**Computed volume per atom and minimum optical phonon frequency across crystals of three elements**

The table lists the volume per atom and minimum optical phonon frequency of 17 crystals of three elements, calculated with HSE12s in the unnamed code.

| crystal | volume per atom (Å³) | min. optical phonon at Γ (cm⁻¹) |
|---|---|---|
| NiAgO2 (R-3m) | 11.54 | −1144.05 |
| Al2NiCu (Heusler) | 12.36 | 138.73 |
| Al2NiRh (Heusler) | 12.45 | 164.40 |
| Al3NiCu2 (P4/mmm) | 12.68 | 118.19 |
| Al2NiPt (Heusler) | 13.08 | 115.90 |
| VRuGe (P-6m2) | 13.58 | 67.07 |
| Ti2Pb2O5 (P4/mmm) | 13.79 | −171.18 |
| Al2NiAg (Heusler) | 13.88 | 109.84 |
| RuMoGe (P-6m2) | 14.14 | 104.86 |
| Al3NiAg2 (P4/mmm) | 14.89 | 58.86 |
| NbRuGe (P-6m2) | 15.03 | 125.31 |
| TaRuGe (P-6m2) | 15.04 | 121.90 |
| BaZn3O4 (Cmmm) | 15.51 | −74.24 |
| TaNbGe (I4/mmm) | 17.15 | 95.32 |
| HfTaGe (I4/mmm) | 18.28 | 97.78 |
| LaZnSi (P6_3/mmc) | 22.71 | 103.96 |
| SrIrAs (P6_3/mmc) | 23.12 | 50.04 |

The minimum optical phonon frequency ranges from −1144.05 cm⁻¹ for NiAgO2 to 164.40 cm⁻¹ for Al2NiRh. No clear tendency links the minimum optical phonon frequency of these crystals to their volume per atom. Negative values in the phonon table denote imaginary frequencies. An imaginary frequency means the structure is not stable in this form.